The volume per atom and formation energy of crystals of space group C222

Below are calculated values of the volume per atom and formation energy for 8 crystals of space group C222. The method is PBEsol, and the program is VASP 6.6.1. Unlike the other columns, the mean atomic mass comes from the formula alone.

```
crystal    volume per atom (Å³)  mean atomic mass (u)  formation energy (eV/atom)
CdAuPb8                   28.91                 196.7                        0.02
In3SbP2                   28.24                  88.0                       −0.12
AuSn8Sb                   26.69                 126.8                       −0.02
AgSn8Sb                   26.67                 117.9                        0.03
CuSn8Sb                   25.88                 113.5                        0.02
TiSn2O6                   21.84                  42.4                       −1.89
MgZn2S3                   20.30                  41.9                       −1.00
ZrTaW2Si8                 14.32                  72.0                       −0.45
```

The table shows a link between the two properties. A larger volume per atom mostly comes with a higher mean atomic mass. The tendency fails for In3SbP2 and AgSn8Sb. Of the two, In3SbP2 has the larger volume per atom, with 28.24 Å³ against 26.67 Å³. But the mean atomic mass of In3SbP2 is lower: 88.0 u against 117.9 u. The volume per atom is largest for CdAuPb8, with 28.91 Å³. It is smallest for ZrTaW2Si8, with 14.32 Å³. The volume per atom averages 26.87 Å³ over the 4 crystals that contain antimony. Over the rest it averages 21.34 Å³.